# Computed band gap and effective hole mass of some crystals that contain cerium

The table below lists the band gap and effective hole mass of 6 crystals that contain cerium, as calculated with PBEsol in CP2K 2026.2.

| crystal | structure | band gap (eV) | hole mass (mₑ) |
|---|---|---|---|
| Ce2HfO6 | P-3m1 | 1.865 | 1.831 |
| Ce2ZrO6 | P-3m1 | 1.911 | 1.962 |
| CeO2 | fluorite | 1.999 | 1.395 |
| LaCeCl6 | P-6 | 2.026 | 1.739 |
| Ce2CdHgO6 | R32 | 2.073 | 2.517 |
| Ce2HfO6 | Immm | 2.098 | 1.527 |

There is no obvious connection here between effective hole mass and band gap. No crystal in the table exceeds Ce2HfO6 (Immm) in band gap, which reaches 2.098 eV there, and none falls below Ce2HfO6 (P-3m1), at 1.865 eV.